**Crystals of space group Cm: calculated density, formation energy and mean nearest-neighbour distance**

The table below lists the density, formation energy and mean nearest-neighbour distance of 12 crystals of space group Cm, calculated with optB88-vdW in SIESTA.

| crystal | density (g/cm³) | formation energy (eV/atom) | mean nearest-neighbour distance (Å) |
|---|---|---|---|
| LaY2ScO6 | 5.47 | -3.8355 | 2.2100 |
| MgZnO2 | 4.12 | -2.4520 | 1.9921 |
| Al6AsP5 | 2.50 | -0.7293 | 2.4057 |
| ZrGePb2N4 | 7.66 | -0.4899 | 2.0496 |
| Ga6AsP5 | 4.12 | -0.4021 | 2.4070 |
| B6AsP5 | 3.27 | -0.3880 | 1.9931 |
| AlGa3In2As6 | 4.89 | -0.3413 | 2.5239 |
| TaNb2W3C5 | 12.49 | -0.3316 | 2.1378 |
| In6AsP5 | 4.64 | -0.2228 | 2.6026 |
| AlGa2In2BAs6 | 4.96 | -0.2083 | 2.4026 |
| Ga3SbAsP3 | 4.42 | -0.1145 | 2.4534 |
| AsP3 | 3.25 | 0.0422 | 2.3154 |

No clear trend links the density to the mean nearest-neighbour distance across this set. Whether each of these crystals can be made is not something this type of calculation can establish, and some exist only on paper.